## Elastic constants C11 of crystals that contain chlorine

The table lists the calculated elastic constants C11 of 11 crystals that contain chlorine, obtained with PET-OMAD-S in UPET. The mean atomic mass follows directly from the composition and is not a result of the calculations.

```
crystal     structure  mean atomic mass (u)  C11 (GPa)
Ca6P3Br2Cl       P31m                    44       61.9
AgCl        rock salt                    72       75.2
Sc3Si2Cl        P-3m1                    38       89.5
Ti2NCl          P-6m2                    36      285.2
ZnCdAsCl          R3m                    72       82.6
Sc3C2Cl         P-3m1                    32      229.5
Mg2BrCl3        P-6m2                    39       38.8
Al2PCl           R-3m                    30       75.2
NaAgCl2        P4/mmm                    50       58.8
Na5ICl4        P4/mmm                    38       30.4
LuH2Cl         P6/mmm                    53      132.8
```

The mean atomic mass of these crystals shows no clear dependence on their elastic constant C11. The elastic constant C11 ranges from 30.4 GPa for Na5ICl4 to 285.2 GPa for Ti2NCl.